### Maximum zone-centre phonon frequency without LO shift and formation energy in a set of crystals that contain oxygen

For 12 crystals that contain oxygen, the maximum zone-centre phonon frequency without LO shift and formation energy given below were calculated with MACE-MPA-0 using MACE.

| crystal | structure | max. phonon at Γ, no LO shift (cm⁻¹) | formation energy (eV/atom) |
|---|---|---|---|
| Ca4TaNbAl2O12 | I4/mmm | 994.1 | −3.09 |
| TaSbO5 | I4mm | 951.0 | −2.08 |
| Hg3SiO5 | P4/nmm | 839.1 | −1.18 |
| CaMgO4 | P2_1/c | 811.4 | −1.96 |
| CsYHf2O6 | P4/mmm | 796.7 | −3.25 |
| Ca2ScTaO6 | Pmm2 | 793.5 | −3.23 |
| ScTaGe2O6 | Pmm2 | 764.9 | −2.32 |
| ScTaPb2O6 | P4/mmm | 733.7 | −2.48 |
| LaGaO3 | R-3c | 659.6 | −2.84 |
| La2ScInO6 | P2_1/c | 593.1 | −3.19 |
| ZnGeO2 | P3m1 | 508.0 | −1.22 |
| ZrSO | I-4m2 | 486.3 | −2.03 |

Sorting the crystals by formation energy gives no clear pattern in their maximum zone-centre phonon frequency without LO shift.